Crystals of space group R-3m that contain nitrogen: density of states near the Fermi level, density and lattice parameter a

The table lists the density of states near the Fermi level, density and lattice parameter a of 16 crystals of space group R-3m that contain nitrogen. All values were calculated with LDA in VASP.

| crystal | DOS within 0.2 eV of the Fermi level (states/eV per atom) | density (g/cm³) | a (Å) |
|---|---|---|---|
| Hf3V2CN4 | 0.46 | 11.6 | 3.075 |
| Mo2N | 0.56 | 9.8 | 2.863 |
| Nb4VN5 | 0.55 | 8.2 | 3.039 |
| Ti3V2CN4 | 0.48 | 5.9 | 2.926 |
| Zr5CN4 | 0.30 | 7.4 | 3.226 |
| W2N | 0.55 | 17.9 | 2.866 |
| V5CN4 | 0.76 | 6.4 | 2.864 |
| ZrVN2 | 0.47 | 7.1 | 3.068 |
| Zr3V2CN4 | 0.47 | 7.1 | 3.096 |
| Nb4CrN5 | 0.48 | 8.3 | 3.054 |
| Pb2HN | 0.24 | 10.9 | 3.565 |
| Zr4HfCN4 | 0.30 | 8.7 | 3.212 |
| V2Si3CN4 | 0.41 | 4.9 | 2.849 |
| Ti4NbN5 | 0.38 | 6.3 | 2.973 |
| ZrCrN2 | 0.25 | 7.2 | 3.119 |
| ZrNb4N5 | 0.46 | 8.4 | 3.110 |

The lattice parameter a tends to fall as the density of states near the Fermi level rises. For Nb4VN5 and V2Si3CN4 the order is not as expected. Nb4VN5 has a higher density of states near the Fermi level (0.55 states/eV per atom against 0.41 states/eV per atom) and a larger lattice parameter a (3.039 Å against 2.849 Å).

For the 7 crystals that contain vanadium, the mean density of states near the Fermi level is 0.51 states/eV per atom, against 0.39 states/eV per atom for the rest. The density of states near the Fermi level ranges from 0.24 states/eV per atom for Pb2HN to 0.76 states/eV per atom for V5CN4. Going down the group, the density of states near the Fermi level drops step by step: Ti3V2CN4 0.48 states/eV per atom, Zr3V2CN4 0.47 states/eV per atom, Hf3V2CN4 0.46 states/eV per atom.